Tabulated volume per atom and elastic constant C12 of crystals with the rock-salt structure

For 9 crystals with the rock-salt structure, the volume per atom and elastic constant C12 were calculated with MACE-MPA-0 in MACE 0.3.16. The values are collected in the following table.

\begin{tabular}{lrr}
\hline
crystal & volume per atom (Å³) & C12 (GPa) \\
\hline
BN & 5.3 & 312 \\
GeC & 11.0 & 123 \\
SiC & 8.5 & 89 \\
YAs & 24.9 & 29 \\
YS & 21.3 & 26 \\
NdS & 23.8 & 24 \\
ScSe & 20.3 & 15 \\
LaTe & 34.1 & 13 \\
AsTe & 25.9 & 11 \\
\hline
\end{tabular}

The volume per atom ranges from 5.3 Å³ for BN to 34.1 Å³ for LaTe. Crystals with a larger volume per atom tend to have a lower elastic constant C12. YAs and ScSe run against this tendency. YAs has the larger volume per atom of the two (24.9 Å³ and 20.3 Å³), while its elastic constant C12 is higher (29 GPa and 15 GPa).